**Lattice parameter a, formation energy, minimum direct gap and density of crystals of space group R3m that contain phosphorus**

The lattice parameter a, formation energy, minimum direct gap and density of 6 crystals of space group R3m that contain phosphorus follow. They were calculated with SIESTA, using vdW-DF-cx.

```
crystal     a (Å)  formation energy (eV/atom)  minimum direct gap (eV)  density (g/cm³)
B4SbAs2P   3.4543                      0.0449                    1.391             4.92
Al4SbAs2P  4.0960                     -0.3921                    0.833             3.50
Al2AsP     3.9697                     -0.5469                    2.184             3.00
AlInPCl    3.6729                     -0.6094                    1.447             3.71
Mg2PI      4.3512                     -0.7482                    1.151             2.81
Mg2PBr     4.3108                     -0.8449                    0.491             2.37
```

There is a negative tendency. Where the lattice parameter a is larger, the density is mostly lower. An exception: Al4SbAs2P has a larger lattice parameter a than Al2AsP (4.0960 Å against 3.9697 Å). Its density is higher all the same (3.50 g/cm³ against 3.00 g/cm³).

The density is highest for B4SbAs2P, 4.92 g/cm³, and lowest for Mg2PBr, 2.37 g/cm³. The mean density is 3.81 g/cm³ for the 3 crystals that contain arsenic, and 2.96 g/cm³ for the rest. The calculations describe each crystal but not its preparation. Some of these crystals are purely theoretical.